Each row is one of 12 point defects in crystals that contain tin, with its maximum gap near the Fermi level and change in volume per atom as calculated with r2SCAN in the unnamed plane-wave code.

```
crystal	crystal structure	defect	max. gap near the Fermi level (eV)	change in volume (%)
GeSn4Te4Se	Cm	8.33% Li	0.25	-2.212
MnSnO3	R-3	Nb-doped, cell of 40 atoms	1.03	-0.062
ThPtSn	half-Heusler	Zr-doped, cell of 24 atoms	0.86	-2.124
SnC	P6_3mc	16.7% Ga	0.84	-3.315
SrSnO3	Imma	Ge-doped, cell of 30 atoms	2.34	-2.737
SnO2	rutile	6.25% P	0.71	6.133
Al2Ga2SnO8	C2/m	6.25% Cl	2.83	7.430
Si3SnC4	P-43m	Bi-doped, cell of 64 atoms	2.08	0.488
BaSnO3	cubic perovskite	16.7% S	0.75	12.492
Ba2SnO4	I4/mmm	Se-doped, cell of 35 atoms	2.81	5.723
Cu2ZnSnSe4	I-42m	In-doped, cell of 40 atoms	0.25	3.131
GeSnO4	Cmmm	Sb-doped, cell of 24 atoms	1.17	5.130
```

Sorting these crystals by change in volume per atom tells us nothing clear about their maximum gap near the Fermi level.